Calculated mean nearest-neighbour distance, electron affinity, band gap and surface energy for films that contain selenium

Below you will find 11 films that contain selenium with their mean nearest-neighbour distance, electron affinity, band gap and surface energy, all of them computed with PBEsol in Quantum ESPRESSO.

\begin{tabular}{lrrrrrr}
\hline
crystal & crystal structure & film & mean nearest-neighbour distance (Å) & electron affinity (eV) & band gap (eV) & surface energy (J/m²) \\
\hline
Zn6Te5Se(100) & C2 & 6.4 Å & 2.52 & 3.789 & 1.54 & 0.36 \\
Hg2SeS(11-20) & P3m1 & 8.5 Å & 2.51 & 4.730 & 0.82 & 0.16 \\
Cd3Hg2Se5(100) & I-4m2 & 4.3 Å & 2.57 & 4.068 & 1.47 & 0.23 \\
Rb2Se(111) & antifluorite & 13.8 Å & 3.44 & 1.309 & 1.79 & 0.15 \\
Zn2CdSe3(11-20) & P3m1 & 8.2 Å & 2.43 & 4.060 & 1.65 & 0.34 \\
Zn5Se2S3(11-20) & R3m & 7.7 Å & 2.30 & 3.626 & 2.36 & 0.42 \\
Zn4CdSe5(100) & I-4m2 & 8.1 Å & 2.42 & 3.981 & 1.64 & 0.38 \\
Sc2GeTe3Se(100) & Imm2 & 8.6 Å & 2.68 & 4.254 & 0.37 & 0.31 \\
CdHgTeSe(11-20) & P3m1 & 8.9 Å & 2.65 & 4.444 & 0.98 & 0.17 \\
MnSeO3(100) & Pnma & 12.0 Å & 1.81 & 4.469 & 0.73 & 0.48 \\
BeCdSeS(11-20) & R3m & 7.7 Å & 2.19 & 3.803 & 2.25 & 0.37 \\
\hline
\end{tabular}

The band gap ranges from 0.37 eV for Sc2GeTe3Se(100) to 2.36 eV for Zn5Se2S3(11-20). The band gap and the electron affinity mostly move in opposite directions here: when the band gap is larger, the electron affinity tends to be smaller. Compare Hg2SeS(11-20) and Sc2GeTe3Se(100): the band gap is larger for Hg2SeS(11-20) (0.82 eV, against 0.37 eV), but the electron affinity is larger (4.730 eV, against 4.254 eV). The same happens with Zn2CdSe3(11-20) and Zn6Te5Se(100). Although Zn2CdSe3(11-20) has a larger band gap than Zn6Te5Se(100) (1.65 eV versus 1.54 eV), it has an electron affinity of 4.060 eV, which is larger than the 3.789 eV found for Zn6Te5Se(100). The 3 crystals that contain tellurium have a mean band gap of 0.96 eV, the others one of 1.59 eV.